For 15 chlorine-doped crystals, the table gives the distance to the site's neighbours and maximum gap near the Fermi level as calculated with r2SCAN using the unnamed plane-wave code.

| crystal | crystal structure | defect | mean distance to neighbours (Å) | max. gap near the Fermi level (eV) |
|---|---|---|---|---|
| Ba4Se3S5 | P1 | Cl-doped, cell of 36 atoms | 2.8791 | 0.407 |
| HfSe2 | – | Cl-doped, sheet, cell of 48 atoms | 2.7154 | 1.076 |
| HgTe | P3_221 | Cl-doped, +2.25% biaxial strain in the (0001) plane, cell of 24 atoms | 2.7103 | 0.562 |
| Na4SeSO8 | F222 | Cl-doped, cell of 28 atoms | 2.6726 | 3.050 |
| Zn2CdS3 | I-4m2 | Cl-doped, cell of 30 atoms | 2.6420 | 1.994 |
| Ca3SiO5 | R3m | Cl-doped, cell of 27 atoms | 2.5776 | 2.474 |
| ZnGa2S4 | I-4 | Cl-doped, cell of 35 atoms | 2.5435 | 1.883 |
| MgCu2SiS4 | Pmn2_1 | Cl-doped, cell of 32 atoms | 2.5277 | 1.109 |
| MgCr2O4 | I4_1/amd | Cl-doped, cell of 28 atoms | 2.3672 | 1.947 |
| Ga2S3 | Cc | Cl-doped, cell of 30 atoms | 2.3402 | 1.652 |
| ZnAlNO | Pmc2_1 | Cl-doped, cell of 32 atoms | 2.3163 | 2.320 |
| LiF | rock salt | Cl-doped, cell of 54 atoms | 2.2183 | 8.941 |
| LuScSi2O7 | C2 | Cl-doped, cell of 33 atoms | 2.0912 | 4.902 |
| InBO3 | R-3c | Cl-doped, cell of 40 atoms | 1.8520 | 3.030 |
| KHF2 | I4/mcm | Cl-doped, cell of 32 atoms | 1.6653 | 6.540 |

- The largest distance to the site's neighbours is found for Cl-doped Ba4Se3S5 and the smallest for Cl-doped KHF2, with 2.8791 Å and 1.6653 Å.
- Where the maximum gap near the Fermi level is larger, the distance to the site's neighbours is usually smaller.
- Cl-doped Na4SeSO8 runs against this: its maximum gap near the Fermi level is larger than that of Cl-doped Ga2S3 (3.050 eV against 1.652 eV), yet its distance to the site's neighbours is larger (2.6726 Å against 2.3402 Å).
- For the 3 crystals that contain selenium, the mean distance to the site's neighbours comes to 2.7557 Å. For the others it comes to 2.3210 Å.